This table contains 6 films that contain rhodium. For each, the mean nearest-neighbour distance, ionisation energy and band gap were calculated with r2SCAN in VASP 6.6.1.

```
crystal,crystal structure,film,mean nearest-neighbour distance (Å),ionisation energy (eV),band gap (eV)
CuRhO2(11-20),R-3m,9.2 Å,1.8732,4.66,0.2
TaRhO4(110),I4_1md,9.5 Å,1.9225,6.78,0.8
RhPSe(001),P2_13,11.6 Å,2.2994,5.18,0.3
RhSbS(001),P2_13,9.0 Å,2.4016,5.00,0.3
TiRhAs(110),half-Heusler,8.2 Å,2.4595,4.18,0.2
RhAsTe(001),P2_13,15.4 Å,2.5063,4.99,0.2
```

Ordering the crystals by ionisation energy shows that the band gap is generally larger where the ionisation energy is higher. In the table, the ionisation energy of TaRhO4(110) (6.78 eV) is the highest, and that of TiRhAs(110) (4.18 eV) the lowest.